For 7 crystals of three elements, the maximum zone-centre phonon frequency without LO shift and formation energy were calculated with PET-OMAD-S. The program used was UPET 0.3.1. The table below shows the results.

```
crystal	max. phonon at Γ, no LO shift (cm⁻¹)	formation energy (eV/atom)
W3Mo5N8 (Cm)	644.6	-0.55
Pt3WSi4 (Pm)	410.6	-0.56
HfNbSi4 (F222)	384.8	-0.63
BaLaAl8 (Cmmm)	363.0	-0.23
Ti2TaAl5 (Pmm2)	353.5	-0.35
ScNbGa4 (F222)	253.0	-0.31
ZnPbTe2 (P-4m2)	158.4	-0.18
```

In general, the formation energy is lower where the maximum zone-centre phonon frequency without LO shift is higher, although there are exceptions. Compare W3Mo5N8 and HfNbSi4. W3Mo5N8 has the higher maximum zone-centre phonon frequency without LO shift, 644.6 cm⁻¹ against 384.8 cm⁻¹. Its formation energy, however, is higher: -0.55 eV/atom against -0.63 eV/atom. Among these crystals, the formation energy ranges from -0.63 eV/atom for HfNbSi4 to -0.18 eV/atom for ZnPbTe2.